In the table, 8 crystals of space group P-3m1 that contain oxygen are listed together with their minimum direct gaps, obtained from HSE06@PBE calculations performed in GPAW. All structures were relaxed beforehand with r2SCAN, and these geometries were kept for the present calculations. Unlike the other columns, the mean atomic mass is obtained directly from the composition.

| crystal | mean atomic mass (u) | minimum direct gap (eV) |
|---|---|---|
| Mg2ZnO3 | 27.00 | 5.1 |
| MgZnO2 | 30.42 | 3.8 |
| K3NaSe2O8 | 30.44 | 6.0 |
| As2O3 | 39.57 | 2.5 |
| Y2O3 | 45.16 | 6.2 |
| LaLuAl2O6 | 46.38 | 5.5 |
| La2O3 | 65.16 | 5.8 |
| GaAg2BiO4 | 69.80 | 2.6 |

No tendency linking the mean atomic mass to the minimum direct gap could be identified from these data.